Band gap and electron affinity of films with (010) faces

Here are band gap and electron affinity of 13 films with (010) faces. Every number comes from a PBE calculation in CP2K. Geometries come from an earlier relaxation with r2SCAN.

\begin{tabular}{lrrrr}
\hline
crystal & crystal structure & film & band gap (eV) & electron affinity (eV) \\
\hline
TiGeO4(010) & Cmmm & 9.8 Å & 0.76 & 6.602 \\
Ta2O5(010) & Cmmm & 13.0 Å & 0.99 & 4.583 \\
ZrGeO4(010) & Cmmm & 13.4 Å & 1.17 & 6.215 \\
Al4GaAs5(010) & Cm & 8.0 Å & 1.19 & 4.149 \\
YGaIn2N4(010) & Cm & 3.6 Å & 1.48 & 2.676 \\
Zr2HfTiO8(010) & Cmmm & 10.3 Å & 1.55 & 5.341 \\
NbVO5(010) & Cm & 7.4 Å & 1.98 & 5.131 \\
ZrO2(010) & P2\_1/c & 10.4 Å & 2.08 & 1.531 \\
ZnCdTe2(010) & Cm & 4.4 Å & 2.21 & 3.168 \\
LaLuO3(010) & P2\_1/m & 5.6 Å & 2.33 & 1.326 \\
NaHO(010) & P2\_1/m & 6.7 Å & 2.67 & 1.376 \\
NbAlO4(010) & Pbcn & 5.6 Å & 3.88 & 3.561 \\
BaCSNCl(010) & P2\_1/m & 9.3 Å & 4.04 & 1.676 \\
\hline
\end{tabular}

In most cases, the crystal with the larger band gap has the smaller electron affinity. NbAlO4(010) and ZrO2(010) do not fit the tendency. The band gap of NbAlO4(010) is larger (3.88 eV against 2.08 eV), while its electron affinity is larger (3.561 eV against 1.531 eV). Another case of this kind concerns BaCSNCl(010) and LaLuO3(010). Of the two, BaCSNCl(010) has the larger band gap, 4.04 eV as opposed to 2.33 eV, whereas its electron affinity is larger: 1.676 eV against 1.326 eV for LaLuO3(010). The largest band gap in the table belongs to BaCSNCl(010) (4.04 eV), the smallest to TiGeO4(010) (0.76 eV).